Volume per atom and elastic constant C12 of crystals of four elements

The table below lists the volume per atom and elastic constant C12 of 13 crystals of four elements, calculated with MACE-MPA-0 in MACE.

```
crystal,structure,volume per atom (Å³),C12 (GPa)
Cs2LiGaI6,P4/mmm,43.9,5.7
LiAgB2C2,P-3m1,9.1,117.5
In3B2As3P2,R3m,22.0,47.8
TiCrAlC,P-3m1,12.4,103.9
Sc2AlInS6,R3,20.6,66.6
MgZnCd4O6,P3m1,15.4,73.4
Hf4Hg3SnO12,Im-3,13.4,112.4
Al9NiAgIr,P4mm,14.8,87.7
V4Fe7RhSi4,P-43m,11.2,246.0
CoAg5Pd3Sn3,P3m1,17.7,79.4
CaLa2SiO6,R-3,12.6,89.8
Mn2AlGaSn2,P4mm,17.8,24.6
ZnGeAsP,P3m1,22.0,55.1
```

The data indicate an inverse tendency: where the volume per atom is larger, the elastic constant C12 is mostly lower. One departure from the trend involves ZnGeAsP and Mn2AlGaSn2: ZnGeAsP has the larger volume per atom of the two (22.0 Å³ versus 17.8 Å³) but the higher elastic constant C12 (55.1 GPa versus 24.6 GPa). The elastic constant C12 ranges from 5.7 GPa for Cs2LiGaI6 to 246.0 GPa for V4Fe7RhSi4.